## Mean nearest-neighbour distance, density and formation energy of crystals of space group C2/m

Here you will find 15 crystals of space group C2/m, each with its mean nearest-neighbour distance, density and formation energy. None of these values are measured. They come from r2SCAN calculations run in VASP 6.6.1.

| crystal | mean nearest-neighbour distance (Å) | density (g/cm³) | formation energy (eV/atom) |
|---|---|---|---|
| Ca4AgAuO6 | 2.204 | 5.7 | -2.196 |
| Na3TiCo2O6 | 2.078 | 4.4 | -2.051 |
| Zr2HfN3 | 2.252 | 9.4 | -1.995 |
| Na5ReO6 | 2.069 | 4.7 | -1.914 |
| Hf3Nb2N5 | 2.204 | 11.7 | -1.706 |
| Ti3CN2 | 2.118 | 5.2 | -1.703 |
| Pb2SO5 | 1.789 | 7.0 | -1.571 |
| Ti5Se2S2 | 2.507 | 4.9 | -1.308 |
| Y2Al3InN6 | 2.151 | 5.7 | -1.203 |
| Hf3P4 | 2.573 | 7.7 | -1.146 |
| WMo2N3 | 2.169 | 11.5 | -0.436 |
| VMoSi4 | 2.561 | 5.5 | -0.422 |
| Cu3BiSe4 | 2.514 | 7.2 | -0.169 |
| TiAl3 | 2.765 | 3.3 | -0.166 |
| RhRu2 | 2.634 | 12.4 | 0.002 |

Across the table, a larger mean nearest-neighbour distance tends to go with a higher formation energy. Compare Ca4AgAuO6 with Pb2SO5. Although Ca4AgAuO6 has the larger mean nearest-neighbour distance (2.204 Å, against 1.789 Å), its formation energy of -2.196 eV/atom is lower than the -1.571 eV/atom of Pb2SO5.